### The band gaps of crystals of space group P6_3/m

I ran PBEsol calculations in CP2K 2026.2 for 6 crystals of space group P6_3/m, and the table below gives the band gaps that came out of them. The mean atomic mass is listed only for reference, since it follows from the formula rather than from the calculations.

| crystal | band gap (eV) | mean atomic mass (u) |
|---|---|---|
| SiAs2O7 | 2.8 | 29.0 |
| SiSb2O7 | 1.6 | 38.4 |
| LaCl3 | 4.4 | 61.3 |
| Ba4Ta2O9 | 4.1 | 70.3 |
| LaBr3 | 3.5 | 94.7 |
| TlMo3Te3 | 0.0 | 125.0 |

LaCl3 comes out with the largest band gap in the table (4.4 eV), and TlMo3Te3 with the smallest band gap (0.0 eV). Sorting the table by band gap does not bring the mean atomic mass into any recognisable order.